Maximum atomic spin moment, distance to the site's neighbours, gap between filled and empty levels and change in volume per atom across point defects in crystals that contain silicon

Here are 8 point defects in crystals that contain silicon, each with its maximum atomic spin moment, distance to the site's neighbours, gap between filled and empty levels and change in volume per atom. The numbers come from calculations with PBEsol, run in the unnamed plane-wave code.

```
crystal    crystal structure                      defect  max. spin moment of an atom (μB)  mean distance to neighbours (Å)  gap between filled and empty levels (eV)  change in volume (%)
HfSiO4                 P-6m2   P-doped, cell of 36 atoms                              0.32                             2.22                                     1.034                 −3.30
Cu2SiS3                   Cc                       25% V                              0.97                             2.23                                     0.066                  0.60
SiGeO4                C222_1   N-doped, cell of 24 atoms                              0.53                             1.77                                     0.852                  0.67
Mg2SiO4                P-3m1                    12.5% In                              0.18                             2.04                                     0.000                  1.96
Si3N4                   P31c  Re-doped, cell of 28 atoms                              0.44                             1.95                                     0.151                  2.92
LuScSi2O7                 C2  Cl-doped, cell of 33 atoms                              0.19                             2.73                                     0.367                  4.29
SiO2                    C2/c                    2.78% Br                              0.13                             2.53                                     1.232                  7.63
MgSiN2                Pna2_1                    12.5% Se                              0.07                             2.38                                     0.000                 11.87
```

Of all the crystals here, Cu2SiS3 with 25% V has the largest maximum atomic spin moment, at 0.97 μB. MgSiN2 with 12.5% Se has the smallest, at 0.07 μB. There is a clear tendency here. The change in volume per atom is usually smaller when the maximum atomic spin moment is larger. N-doped SiGeO4 and P-doped HfSiO4 break the pattern. The maximum atomic spin moment of N-doped SiGeO4, 0.53 μB, is larger than the 0.32 μB of P-doped HfSiO4. Even so, its change in volume per atom is larger: 0.67 % against −3.30 %.